Below are ionisation energy and surface energy for 13 films with (11-20) faces that contain antimony. They come from calculations with PBEsol, carried out in the unnamed code.

| crystal | crystal structure | film | ionisation energy (eV) | surface energy (J/m²) |
|---|---|---|---|---|
| Ga3In2Sb5(11-20) | R3m | 4.4 Å | 4.84 | 0.4 |
| Al5SbAs3P(11-20) | R3m | 6.1 Å | 5.16 | 0.8 |
| AlGa2InSb4(11-20) | R3m | 4.4 Å | 4.91 | 0.4 |
| Ga2InSb2As(11-20) | P3m1 | 4.3 Å | 4.97 | 0.4 |
| AlIn4Sb2P3(11-20) | R3m | 8.6 Å | 5.00 | 0.5 |
| GaSb(11-20) | wurtzite | 8.6 Å | 4.80 | 0.5 |
| Al4GaSb5(11-20) | R3m | 4.3 Å | 5.09 | 0.5 |
| AlGaIn3Sb5(11-20) | R3m | 9.0 Å | 4.65 | 0.5 |
| HfTiCo2Sb2(11-20) | R3m | 4.2 Å | 4.10 | 1.9 |
| In2SbAs(11-20) | R3m | 11.1 Å | 4.68 | 0.4 |
| SrZn2Sb2(11-20) | P-3m1 | 4.5 Å | 4.27 | 0.5 |
| Al2Ga3SbP4(11-20) | R3m | 5.9 Å | 5.15 | 0.8 |
| Ga2SbAs(11-20) | R3m | 10.4 Å | 4.68 | 0.6 |

There is no clear link between ionisation energy and surface energy in this set. Averaged over the 3 crystals that contain phosphorus, the ionisation energy is 5.10 eV. For the rest it is 4.70 eV.